We calculated the net spin moment per atom and volume per atom of 10 crystals of space group C2/m with PBE+U, using VASP 6.6.1, and collected the results in the table.

| crystal | net moment per atom (μB) | volume per atom (Å³) |
|---|---|---|
| Mn3TlFe4O12 | 0.2 | 10.76 |
| Ba2Zn2NiF10 | 0.0 | 14.18 |
| Li3VCd2O6 | 0.0 | 11.07 |
| LaMn7O12 | 1.4 | 10.92 |
| CsNi2P6O18 | 0.1 | 14.73 |
| NaFeSn2F11 | 0.3 | 14.63 |
| LiGd4CuO7 | 0.0 | 13.88 |
| KTl2NiF6 | 0.3 | 18.40 |
| Gd2NiCu4B4 | 1.3 | 12.92 |
| Rb2ZrFe3F12 | 0.2 | 18.01 |

Sorting by net spin moment per atom does not sort the crystals by volume per atom in any clear way, so the two seem unrelated in this table.